**The shear modulus and bulk modulus of crystals of space group Pmm2**

The values in the table were not taken from experiment but calculated with PBEsol in VASP: they gave the shear modulus and bulk modulus of 10 crystals of space group Pmm2. Only the mean atomic mass was independent of the calculations, being fixed by the formula of each crystal.

| crystal | shear modulus (GPa) | mean atomic mass (u) | bulk modulus (GPa) |
|---|---|---|---|
| WMoN2 | 164.0 | 76.95 | 388 |
| TaWCN | 271.2 | 97.70 | 384 |
| PtRuW2 | 167.0 | 165.96 | 330 |
| Sc3Al2InN6 | 141.7 | 32.31 | 215 |
| BaZr2PbO6 | 72.1 | 62.30 | 145 |
| Al8SbAs7 | 37.7 | 53.88 | 69 |
| GaInAsP | 36.4 | 72.61 | 68 |
| Al3InSb2As2 | 30.1 | 73.64 | 58 |
| Zn4Te3S | 25.8 | 84.55 | 55 |
| CaHgAsI | 4.3 | 110.62 | 19 |

The highest shear modulus in the table belonged to TaWCN, at 271.2 GPa, while CaHgAsI had the lowest shear modulus, at 4.3 GPa. As a rule, though not without exceptions, the crystals with the higher shear modulus were also those with the higher bulk modulus. This did not hold for TaWCN and WMoN2. Although the shear modulus was higher for TaWCN (271.2 GPa) than for WMoN2 (164.0 GPa), the bulk modulus of TaWCN (384 GPa) was lower than that of WMoN2 (388 GPa). We split the table into the 3 crystals that contain tungsten and the others. The mean shear modulus was 200.7 GPa for the first group and 49.7 GPa for the second.